We calculate the band gaps of 14 crystals of space group C2/m that contain oxygen with PBEsol, running FLEUR, and collect the results in this table. Unlike the other columns, the mean atomic mass follows from the formula rather than from the calculations.

| crystal | band gap (eV) | mean atomic mass (u) |
|---|---|---|
| Hf5As5O2 | 0.00 | 108.25 |
| FeRuBi2O6 | 0.00 | 67.09 |
| Ba2LaNbO6 | 3.12 | 60.25 |
| Sr2HfRuO6 | 0.00 | 55.08 |
| HfTiO4 | 2.76 | 48.39 |
| Y6TaNbO14 | 3.03 | 46.88 |
| Zr2TiTaO8 | 0.00 | 44.94 |
| BaCa3O4 | 2.96 | 40.20 |
| HfTi3O8 | 1.96 | 37.51 |
| Ga2O3 | 2.21 | 37.49 |
| SrCa3O4 | 3.42 | 33.98 |
| Ca3MnO4 | 1.05 | 29.90 |
| Ti3VO8 | 0.00 | 26.88 |
| Li3TiAl2O6 | 0.00 | 18.22 |

The 3 crystals that contain calcium have a mean band gap of 2.48 eV. The others average 1.19 eV. Knowing the mean atomic mass of a crystal here tells little about its band gap.

Measured band gaps are usually larger than those that PBEsol gives.